Listed below are the volume per atom, density, maximum zone-centre phonon frequency without LO shift and shear modulus of 16 crystals that contain nitrogen. None of the values is taken from experiment: each was calculated with PET-OMat-S, with UPET used for the runs.

\begin{tabular}{lrrrr}
\hline
crystal & volume per atom (Å³) & density (g/cm³) & max. phonon at Γ, no LO shift (cm⁻¹) & shear modulus (GPa) \\
\hline
TaNb2V3N6 (Pm) & 9.90 & 8.44 & 702.2 & 221.89 \\
HfTi4C2N3 (R3m) & 10.33 & 7.01 & 671.6 & 163.28 \\
ScN (rock salt) & 11.53 & 4.25 & 277.5 & 151.79 \\
Ta3Cr3N4 (P4mm) & 10.77 & 11.63 & 664.7 & 138.68 \\
Hf2Nb3C2N3 (C2/m) & 11.59 & 10.06 & 621.1 & 136.86 \\
Sc7InN8 (C2/m) & 11.71 & 4.80 & 620.3 & 135.30 \\
Zr3Ta2CN4 (Amm2) & 11.96 & 9.77 & 572.0 & 131.95 \\
YSc2AlN4 (Pmmm) & 11.65 & 4.66 & 629.8 & 128.00 \\
Ti2MoN3 (Immm) & 9.76 & 6.63 & 535.0 & 110.64 \\
Y3Sc3InN7 (R3m) & 13.09 & 5.57 & 585.5 & 110.14 \\
Y2Sc2InN5 (Cm) & 13.17 & 5.70 & 531.0 & 105.85 \\
Y3Sc2Al2N7 (R3m) & 11.99 & 5.03 & 634.8 & 101.30 \\
YInN2 (Cm) & 13.89 & 6.93 & 546.1 & 82.89 \\
GaIn5N6 (Pm) & 15.33 & 6.57 & 585.8 & 60.72 \\
BaNa2BrN (P4/mmm) & 25.89 & 3.56 & 314.8 & 19.33 \\
AlSbAsN (P3m1) & 20.90 & 4.72 & 580.6 & 14.53 \\
\hline
\end{tabular}

Crystals with a larger volume per atom are generally found to have a lower shear modulus, although the trend is not followed in every case. If ScN is compared with Ti2MoN3, the tendency is seen to be reversed. The volume per atom of ScN (11.53 Å³) is larger than that of Ti2MoN3 (9.76 Å³), whereas its shear modulus (151.79 GPa) is higher than that of Ti2MoN3 (110.64 GPa). The highest shear modulus in the table is found for TaNb2V3N6, at 221.89 GPa, and the lowest shear modulus for AlSbAsN, at 14.53 GPa. The table may be divided into the 3 crystals that contain tantalum and the others. The mean shear modulus is 164.17 GPa in the first group and 101.59 GPa in the second.